# Computed densities in crystals of space group Amm2 that contain nitrogen

We calculated the densities of 7 crystals of space group Amm2 that contain nitrogen with PBEsol in VASP 6.6.1 and give the results in the table. The mean atomic mass is not a calculated result. It follows directly from the formula.

```json
[
  {"crystal": "TaNb4N5", "density (g/cm³)": 9.7, "mean atomic mass (u)": 62.26},
  {"crystal": "TaNb2N3", "density (g/cm³)": 10.6, "mean atomic mass (u)": 68.13},
  {"crystal": "Ti4Cr4CN7", "density (g/cm³)": 5.9, "mean atomic mass (u)": 31.84},
  {"crystal": "TaNb2V3N6", "density (g/cm³)": 8.8, "mean atomic mass (u)": 50.30},
  {"crystal": "Ga3InN4", "density (g/cm³)": 6.4, "mean atomic mass (u)": 47.50},
  {"crystal": "Ga2In3BN6", "density (g/cm³)": 7.3, "mean atomic mass (u)": 48.23},
  {"crystal": "Zr2TiTaN2", "density (g/cm³)": 8.6, "mean atomic mass (u)": 73.21}
]
```

No crystal here has a density above that of TaNb2N3, which is 10.6 g/cm³, and none has one below that of Ti4Cr4CN7, which is 5.9 g/cm³. In most cases a crystal whose mean atomic mass is higher than another's also has a density that is higher. Zr2TiTaN2 and TaNb4N5 go the other way. Although the mean atomic mass of Zr2TiTaN2 is higher (73.21 u versus 62.26 u), its density of 8.6 g/cm³ is lower than the 9.7 g/cm³ found for TaNb4N5. The density of Zr2TiTaN2 is lower than that of TaNb4N5 even though its atoms are heavier. The reason is that they take up more room, 14.158 Å³ per atom against 10.647 Å³. Density is mean atomic mass divided by volume per atom, so the extra volume more than offsets the extra mass. Split by whether they contain tantalum, the crystals give mean densities of 9.4 g/cm³ (the 4 that do) and 6.5 g/cm³ (the rest).